Table: volume per atom and density of crystals that contain titanium

For 14 crystals that contain titanium, the table lists volume per atom and density. These are calculated values, obtained with r2SCAN+D3(BJ) in VASP.

| crystal | structure | volume per atom (Å³) | density (g/cm³) |
|---|---|---|---|
| Ti4Te5Se3 | Pm | 25.740 | 5.73 |
| TiSe2 | Pa-3 | 20.607 | 5.53 |
| TiMoTeSe2S | Pm | 21.789 | 5.86 |
| TiTaSnS6 | R3 | 21.154 | 4.71 |
| Zr2TiSe5S | Cm | 23.862 | 5.08 |
| Ti4Te3Se3S2 | P3m1 | 23.102 | 5.24 |
| ZrHfTiS6 | R3 | 21.309 | 4.42 |
| TiAs2O6F2 | P-3m1 | 13.693 | 3.66 |
| TiPtSe4 | P2/m | 21.919 | 7.06 |
| ZrTi3Se8 | P-3m1 | 22.717 | 5.28 |
| TiCl4 | P2/c | 24.481 | 2.57 |
| ZrHfTi2Se8 | P2/m | 23.589 | 5.85 |
| TiW3Te4S4 | Pm | 22.243 | 7.70 |
| TiSn3Se8 | C2/m | 25.274 | 5.67 |

TiW3Te4S4 has the highest density in the table, at 7.70 g/cm³, and TiCl4 the lowest, at 2.57 g/cm³. As far as this table goes, knowing the density of a crystal tells you little about its volume per atom. Remember that density equals mean atomic mass divided by volume per atom. In units of u and Å³, the quotient times 1.6605 is the density in g/cm³.